# Computed density of states near the Fermi level and work function, films that contain nitrogen

Calculations with PW91 in SIESTA 5.4.2 gave the density of states near the Fermi level and work function shown below for 10 films that contain nitrogen. The geometries used here come from an earlier relaxation with PBE.

```
crystal          crystal structure    film  DOS within 0.2 eV of the Fermi level (states/eV per atom)  work function (eV)
ZrHfN2(010)                   C2/m   6.5 Å                                                      0.439                 2.8
Ti4NbN5(001)                  Immm   7.6 Å                                                      0.595                 2.8
TiNbN2(11-20)                P-6m2   4.4 Å                                                      0.753                 3.3
Ti2CrN3(010)                  Immm   8.4 Å                                                      0.324                 3.3
Ti2CN(110)                  P4/mmm   6.4 Å                                                      0.317                 3.4
TaN(10-10)                   P-62m  15.1 Å                                                      0.356                 3.5
HfNbN2(010)                   C2/m   7.7 Å                                                      0.609                 3.5
Zr2Ti2NbN5(100)               C2/m  18.2 Å                                                      0.411                 3.7
WMoN2(11-20)              P6_3/mmc   5.7 Å                                                      0.582                 4.2
RuMoN2(11-20)             P6_3/mmc   5.8 Å                                                      0.628                 4.3
```

TiNbN2(11-20) has the highest density of states near the Fermi level in the table, 0.753 states/eV per atom, and Ti2CN(110) the lowest, 0.317 states/eV per atom. The data give no clear link between the density of states near the Fermi level and the work function. The 4 crystals that contain niobium have a mean density of states near the Fermi level of 0.592 states/eV per atom. The others average 0.441 states/eV per atom.